**Calculated density, mean nearest-neighbour distance and lattice parameter b of crystals of space group Fddd that contain silicon**

Listed here are the density, mean nearest-neighbour distance and lattice parameter b of 7 crystals of space group Fddd that contain silicon, as obtained from MACE-MPA-0 calculations run in MACE.

| crystal | density (g/cm³) | mean nearest-neighbour distance (Å) | b (Å) |
|---|---|---|---|
| VSi2 | 4.72 | 2.466 | 7.9158 |
| HfSi2 | 8.05 | 2.650 | 8.5680 |
| NbSi2 | 5.59 | 2.596 | 8.3174 |
| MoSi2 | 6.24 | 2.538 | 8.0943 |
| WSi2 | 9.89 | 2.548 | 8.0276 |
| TaSi2 | 9.04 | 2.585 | 8.2674 |
| TiSi2 | 4.11 | 2.543 | 8.1842 |

The largest lattice parameter b in the table belongs to HfSi2, at 8.5680 Å. The smallest belongs to VSi2, at 7.9158 Å. If one sorts the crystals by mean nearest-neighbour distance, the lattice parameter b mostly increases along with it: a larger mean nearest-neighbour distance tends to come with a larger lattice parameter b. Compare WSi2 with MoSi2. The mean nearest-neighbour distance of WSi2 is larger (2.548 Å against 2.538 Å), while its lattice parameter b is smaller (8.0276 Å against 8.0943 Å), contrary to the tendency.